Overview of band gap on the k-point mesh and maximum atomic spin moment in crystals of four elements

The values of band gap on the k-point mesh and maximum atomic spin moment shown here for 7 crystals of four elements come from r2SCAN calculations carried out in VASP. The crystal structures were relaxed beforehand with PBE+U. Zero stands for any gap under 0.1 eV. Unlike the other columns, the mean atomic mass comes straight from the formula rather than from the calculations.

| crystal | structure | gap on the k-point mesh (eV) | max. spin moment of an atom (μB) | mean atomic mass (u) |
|---|---|---|---|---|
| Mn2Hg2OF6 | Fd-3m | 0.0 | 4.48 | 58 |
| KV4Mn3O12 | P1 | 0.0 | 4.31 | 30 |
| Na2Ti3CrO9 | C2/m | 0.6 | 2.08 | 26 |
| CaV2P4O14 | P-1 | 0.8 | 1.88 | 23 |
| Cs2RbNiF5 | P4/mbm | 1.1 | 1.72 | 56 |
| MgCr2P4O14 | P-1 | 1.9 | 2.90 | 23 |
| Cs2VAgO4 | Cmc2_1 | 3.0 | 0.00 | 61 |

- Broadly speaking, crystals whose band gap on the k-point mesh is larger mostly have a smaller maximum atomic spin moment.
- This does not hold for MgCr2P4O14 and CaV2P4O14. The band gap on the k-point mesh of MgCr2P4O14 is larger (1.9 eV against 0.8 eV), but its maximum atomic spin moment of 2.90 μB is larger than the 1.88 μB of CaV2P4O14.
- In this set, Cs2VAgO4 has the smallest maximum atomic spin moment, at 0.00 μB, and Mn2Hg2OF6 the largest maximum atomic spin moment, at 4.48 μB.

Calculations of this kind do not show whether all of these crystals can be made, and some of them exist only on paper.